We calculated the volume per atom, bulk modulus and Young's modulus of 7 crystals of four elements with MACE-MPA-0, running MACE, and the values are set out in the table below.

```
crystal            volume per atom (Å³)  bulk modulus (GPa)  Young's modulus (GPa)
ZrHf2C2N (P-3m1)                   12.5               263.9                  450.4
SiGe3Sn2N8 (C2/m)                  11.0               191.4                  299.6
FeNiPdPt (P4/mmm)                  13.8               199.1                  231.9
MgHfFe2Re2 (Pm)                    15.5               165.2                  179.8
LaY7H8O8 (P4mm)                    12.9               112.6                  167.1
Zn4Ni2PdPt (Pmmm)                  13.4               141.0                  124.9
Mg3Zn4CdS8 (Pm)                    22.0                60.6                   61.3
```

The Young's modulus and the bulk modulus went largely together: a higher Young's modulus usually came with a higher bulk modulus. One exception was SiGe3Sn2N8: its Young's modulus was higher than that of FeNiPdPt (299.6 GPa against 231.9 GPa), yet its bulk modulus, 191.4 GPa, was lower than the 199.1 GPa of FeNiPdPt. Among the crystals of the table, ZrHf2C2N had the highest bulk modulus, at 263.9 GPa, and Mg3Zn4CdS8 the lowest, at 60.6 GPa. Such calculations left open whether all these crystals could be made. Some of them had never existed except on paper.